**Maximum shift of a host atom and outward shift of the neighbours in point defects in crystals that contain germanium, computed values**

Below are 15 point defects in crystals that contain germanium. We calculated their maximum shift of a host atom and outward shift of the neighbours with GFN1-xTB, using tblite.

```
crystal    crystal structure                                                                 defect  max. shift of a host atom (Å)  mean outward shift of neighbours (Å)
Si2Ge3Sn                P3m1                      Ge-on-Si antisite (site 2 of 2), cell of 24 atoms                           0.03                                   0.0
SiGe3                     Cm                             Si vacancy (site 3 of 3), cell of 35 atoms                           0.13                                  -0.1
Ge5Sn3                  P3m1                      Sn-on-Ge antisite (site 4 of 5), cell of 32 atoms                           0.15                                   0.1
Si4Ge5Sn                Imm2                      Sn-on-Ge antisite (site 1 of 5), cell of 30 atoms                           0.16                                   0.1
Si2Ge7Sn                 R3m                                    Ge-on-Sn antisite, cell of 40 atoms                           0.17                                  -0.1
Ge7Sn                   Pmm2                      Sn-on-Ge antisite (site 3 of 7), cell of 32 atoms                           0.20                                   0.1
SiGe7Sn4                P3m1                      Ge-on-Sn antisite (site 1 of 4), cell of 36 atoms                           0.20                                  -0.2
Si3Ge5Sn2                R3m                     Si-on-Sn antisite (next to 4 Ge), cell of 30 atoms                           0.22                                  -0.2
Ge3C                   P-4m2                      C-on-Ge antisite (next to 4 Ge), cell of 32 atoms                           0.30                                  -0.3
Si3Ge                   R-3m                                           Ge vacancy, cell of 31 atoms                           0.32                                  -0.3
Si3Ge2C5                P3m1                       C-on-Ge antisite (site 1 of 2), cell of 40 atoms                           0.35                                  -0.3
GeSn             zinc blende                                           Ge vacancy, cell of 31 atoms                           0.72                                  -0.7
GeSn3                  P-4m2  Ge vacancy, −1.6% biaxial strain in the (001) plane, cell of 31 atoms                           0.73                                  -0.7
Si7GeSn2                Imm2                             Si vacancy (site 4 of 7), cell of 29 atoms                           2.24                                  -0.6
Si3Ge7                   R3m                             Ge vacancy (site 1 of 7), cell of 39 atoms                           2.60                                  -0.7
```

The maximum shift of a host atom spans from 0.03 Å for the Ge-on-Si antisite in Si2Ge3Sn to 2.60 Å for the Ge vacancy in Si3Ge7. Compare the maximum shift of a host atom and outward shift of the neighbours columns. Mostly, where the maximum shift of a host atom is larger, the outward shift of the neighbours is smaller. Take the Sn-on-Ge antisite in Ge7Sn and the Si vacancy in SiGe3. The maximum shift of a host atom of the Sn-on-Ge antisite in Ge7Sn is larger (0.20 Å vs. 0.13 Å), but its outward shift of the neighbours is larger (0.1 Å vs. -0.1 Å). This goes against the trend. Compare the Sn-on-Ge antisite in Ge5Sn3 with the Ge-on-Si antisite in Si2Ge3Sn as well. The maximum shift of a host atom is 0.15 Å for the Sn-on-Ge antisite in Ge5Sn3 and 0.03 Å for the Ge-on-Si antisite in Si2Ge3Sn. So the Sn-on-Ge antisite in Ge5Sn3 has the larger maximum shift of a host atom. But the outward shift of the neighbours of the Sn-on-Ge antisite in Ge5Sn3 (0.1 Å) is larger than that of the Ge-on-Si antisite in Si2Ge3Sn (0.0 Å). This is a further exception.